The numbers below are calculated, not measured. They give density of states near the Fermi level and formation energy for 8 crystals that contain palladium, from PBEsol runs in Quantum ESPRESSO.

| crystal | structure | DOS within 0.2 eV of the Fermi level (states/eV per atom) | formation energy (eV/atom) |
|---|---|---|---|
| AuPd4 | R-3m | 1.677 | -0.0057 |
| NiPd | R-3m | 1.578 | 0.0720 |
| Fe6PdPt | P4/mmm | 1.026 | 0.0140 |
| Pd4BC | I422 | 0.408 | 0.3612 |
| Cu2PdSn | P2_1/m | 0.352 | -0.2235 |
| ZnAl6Pd | Pmmm | 0.345 | -0.2105 |
| Pd5PtSi3 | Amm2 | 0.192 | -0.7635 |
| PdIrGe2 | Pmc2_1 | 0.186 | -0.4587 |

Crystals with a higher density of states near the Fermi level mostly have a higher formation energy as well. It's a tendency, not a rule. Compare AuPd4 with Pd4BC. AuPd4 has a higher density of states near the Fermi level (1.677 states/eV per atom against 0.408 states/eV per atom). Its formation energy, though, is lower: -0.0057 eV/atom against 0.3612 eV/atom. Of all these crystals, Pd4BC has the highest formation energy and Pd5PtSi3 the lowest. The values are 0.3612 eV/atom and -0.7635 eV/atom.